**Films with (11-20) faces: density of states near the Fermi level and surface energy**

The table below lists the density of states near the Fermi level and surface energy of 11 films with (11-20) faces, calculated with r2SCAN in GPAW 26.7.0.

| crystal | crystal structure | film | DOS within 0.2 eV of the Fermi level (states/eV per atom) | surface energy (J/m²) |
|---|---|---|---|---|
| PtRu(11-20) | WC type | 6.8 Å | 1.433 | 2.43 |
| MgZr(11-20) | R-3m | 6.1 Å | 1.186 | 1.42 |
| TaN(11-20) | WC type | 4.4 Å | 1.022 | 3.51 |
| InAgSn(11-20) | P3m1 | 3.5 Å | 0.739 | 0.56 |
| NbP(11-20) | WC type | 6.6 Å | 0.597 | 2.43 |
| Al4CuRu(11-20) | R-3m | 6.1 Å | 0.594 | 1.47 |
| SnC(11-20) | R-3m | 3.5 Å | 0.515 | 0.61 |
| Cu2Ag(11-20) | P-3m1 | 4.0 Å | 0.382 | 1.34 |
| CaSi2(11-20) | R-3m | 3.8 Å | 0.341 | 0.98 |
| HfB2(11-20) | P6/mmm | 6.3 Å | 0.326 | 3.68 |
| AlCu(11-20) | WC type | 6.9 Å | 0.323 | 1.21 |

The highest density of states near the Fermi level in the table belongs to PtRu(11-20) (1.433 states/eV per atom), and the lowest to AlCu(11-20) (0.323 states/eV per atom). I see no clear relation between the density of states near the Fermi level and the surface energy in this table. HfB2(11-20) and AlCu(11-20) are practically equal in density of states near the Fermi level (0.326 states/eV per atom, 0.323 states/eV per atom) yet differ clearly in surface energy (3.68 J/m², 1.21 J/m²). Of the crystals listed, 3 contain copper. Their mean density of states near the Fermi level is 0.433 states/eV per atom, while the others have a mean of 0.770 states/eV per atom.